Take 10 silicon vacancies in crystals that contain nitrogen. Their defect formation energy and gap between filled and empty levels were worked out with PBEsol in GPAW, and that is what the table shows.

```
crystal     crystal structure                                      defect  defect formation energy (eV)  gap between filled and empty levels (eV)
Si5CN8                    I-4  Si vacancy (site 2 of 2), cell of 55 atoms                          10.2                                     0.268
Si2N2O                 Cmc2_1                Si vacancy, cell of 29 atoms                          13.1                                     0.169
Si2Ge3SnN8               Imm2                Si vacancy, cell of 27 atoms                           8.8                                     1.892
BaSi6N8O                 Imm2  Si vacancy (next to 4 N), cell of 31 atoms                          11.7                                     0.071
Si3Ge2SnN8                 Pm  Si vacancy (site 1 of 3), cell of 27 atoms                          10.0                                     0.000
Ge2SiN4                P2_1/m                Si vacancy, cell of 27 atoms                          11.7                                     0.000
MgSiN2                   P3m1                Si vacancy, cell of 35 atoms                           7.5                                     0.000
Mg2SiSnN4                 I-4                Si vacancy, cell of 39 atoms                          12.1                                     0.000
Si3Ge3N8                   Pm  Si vacancy (site 3 of 3), cell of 27 atoms                          11.6                                     0.000
Si2CN4                   Aea2                Si vacancy, cell of 27 atoms                          11.9                                     0.065
```

If you try to line up the gaps between filled and empty levels against the defect formation energies, no clear pattern comes out for these crystals.